Calculated band gaps for crystals of space group I-4m2

Using VASP, the band gaps of the 20 crystals of space group I-4m2 collected in this table were computed with HSE06. The geometries used here come from an earlier relaxation with PBE. No calculation is involved in the mean atomic mass, which follows from the composition given by the formula.

```json
[
  {"crystal": "NbAlSi2O8", "band gap (eV)": 4.70, "mean atomic mass (u)": 25.3},
  {"crystal": "Si4SnC5", "band gap (eV)": 1.98, "mean atomic mass (u)": 29.1},
  {"crystal": "Al4GaP5", "band gap (eV)": 2.33, "mean atomic mass (u)": 33.3},
  {"crystal": "ZrHfTi2O8", "band gap (eV)": 5.03, "mean atomic mass (u)": 41.1},
  {"crystal": "ZrHfSiGeO8", "band gap (eV)": 6.44, "mean atomic mass (u)": 41.5},
  {"crystal": "LaTaSi2O8", "band gap (eV)": 4.52, "mean atomic mass (u)": 42.0},
  {"crystal": "Zr2HfSiO8", "band gap (eV)": 5.83, "mean atomic mass (u)": 43.1},
  {"crystal": "TaAlO4", "band gap (eV)": 3.71, "mean atomic mass (u)": 45.3},
  {"crystal": "TiSnS4", "band gap (eV)": 1.30, "mean atomic mass (u)": 49.1},
  {"crystal": "YTaO4", "band gap (eV)": 3.93, "mean atomic mass (u)": 55.6},
  {"crystal": "Mg5TeSe4", "band gap (eV)": 2.73, "mean atomic mass (u)": 56.5},
  {"crystal": "Zn5Se3S2", "band gap (eV)": 2.56, "mean atomic mass (u)": 62.8},
  {"crystal": "Ga2InAsP2", "band gap (eV)": 1.40, "mean atomic mass (u)": 65.2},
  {"crystal": "AlIn2SbAs2", "band gap (eV)": 0.57, "mean atomic mass (u)": 88.0},
  {"crystal": "Cd5TeSe4", "band gap (eV)": 1.25, "mean atomic mass (u)": 100.6},
  {"crystal": "In3Sb2P", "band gap (eV)": 0.19, "mean atomic mass (u)": 103.2},
  {"crystal": "Cd5Te3Se2", "band gap (eV)": 1.25, "mean atomic mass (u)": 110.3},
  {"crystal": "BeHg2Te2Se", "band gap (eV)": 0.62, "mean atomic mass (u)": 124.1},
  {"crystal": "Hg5TeSe4", "band gap (eV)": 0.00, "mean atomic mass (u)": 144.6},
  {"crystal": "SnBi2Te4", "band gap (eV)": 0.00, "mean atomic mass (u)": 149.6}
]
```

Splitting the table into the 3 crystals that contain zirconium and the rest gives mean values of band gap of 5.77 eV and 1.94 eV, respectively. Moving to entries with a higher mean atomic mass, one usually finds that the band gap is smaller. One deviation concerns Zr2HfSiO8 and Si4SnC5, where the mean atomic mass is higher for Zr2HfSiO8 (43.1 u, compared with 29.1 u for Si4SnC5) but the band gap of Zr2HfSiO8 (5.83 eV) is larger than that of Si4SnC5 (1.98 eV).